## Crystals that contain lead: effective electron mass and minimum direct gap

For 12 crystals that contain lead I calculated the effective electron mass and minimum direct gap with mBJ, using VASP, and collected the results in the table below. The crystal structures were relaxed beforehand with PBEsol, not with the method used for these values.

\begin{tabular}{lrr}
\hline
crystal & electron mass (mₑ) & minimum direct gap (eV) \\
\hline
ZrSiGePbO8 (P2) & 0.491 & 2.72 \\
CdPb3Se3S (R3m) & 0.201 & 1.11 \\
TiPbTeO2 (P4mm) & 0.700 & 0.89 \\
ZrSnPb2O6 (P4/mmm) & 0.328 & 3.51 \\
ZrHfPb2O6 (P4mm) & 0.371 & 3.73 \\
ZnPbTeSe (P3m1) & 0.468 & 1.86 \\
Cs2SnPbI6 (P4/m) & 0.183 & 1.22 \\
MgZnPbS3 (P3m1) & 0.400 & 2.66 \\
SnPb2O6 (C2/m) & 0.204 & 0.90 \\
SrTi2PbO6 (Amm2) & 0.919 & 2.99 \\
Pb2OF5 (C2/m) & 0.521 & 2.19 \\
Si2SnPbO8 (Imm2) & 0.303 & 2.47 \\
\hline
\end{tabular}

If you sort by effective electron mass, SrTi2PbO6 comes out on top with 0.919 mₑ and Cs2SnPbI6 at the bottom with 0.183 mₑ. For these crystals, knowing the effective electron mass doesn't tell you much about the minimum direct gap. The 4 crystals that contain tin have a mean effective electron mass of 0.255 mₑ, and the rest have a mean of 0.509 mₑ.